The numbers in this table are calculated, not measured: distance to the site's neighbours, density of states near the Fermi level and change in volume per atom for 13 aluminium-doped crystals, from PBE runs in VASP 6.6.1.

```
crystal	crystal structure	defect	mean distance to neighbours (Å)	DOS within 0.4 eV of the Fermi level (states/eV per atom)	change in volume (%)
La3Sn	Cu3Au type	Al-doped, cell of 32 atoms	3.5439	1.2	-0.4
Au5Sn	R32	Al-doped, cell of 24 atoms	2.8992	0.3	-1.7
Si2GeSnC2	P3m1	Al-doped, cell of 24 atoms	2.3460	0.1	-0.3
Hf2TiMoSi4	Pm	Al-doped, cell of 32 atoms	2.6763	0.5	0.7
TiTaSi2	Immm	Al-doped, +1% biaxial strain in the (010) plane, cell of 32 atoms	2.7967	0.5	0.0
YNi2Si2	I4/mmm	Al-doped, cell of 25 atoms	2.4611	0.5	1.4
TaSiC2	R3m	Al-doped, cell of 28 atoms	2.0665	0.3	1.1
MgAg3	Cmmm	Al-doped, cell of 32 atoms	2.9162	0.3	-0.7
Re2PbO6	R-3m	Al-doped, cell of 27 atoms	1.9233	0.3	-2.6
NbC	zinc blende	Al-doped, cell of 32 atoms	2.0511	0.5	-0.7
SiC	Cm	Al-doped, cell of 30 atoms	1.9843	0.1	1.4
Si7C	R3	Al-doped, cell of 32 atoms	2.4666	0.2	3.4
LaZn	CsCl type	Al-doped, cell of 32 atoms	3.2693	1.0	0.2
```

The change in volume per atom runs from -2.6 % for Al-doped Re2PbO6 up to 3.4 % for Al-doped Si7C. In this table, change in volume per atom and density of states near the Fermi level don't show any clear relation. On average, the change in volume per atom is 1.1 % for the 7 crystals that contain silicon and -1.0 % for the others.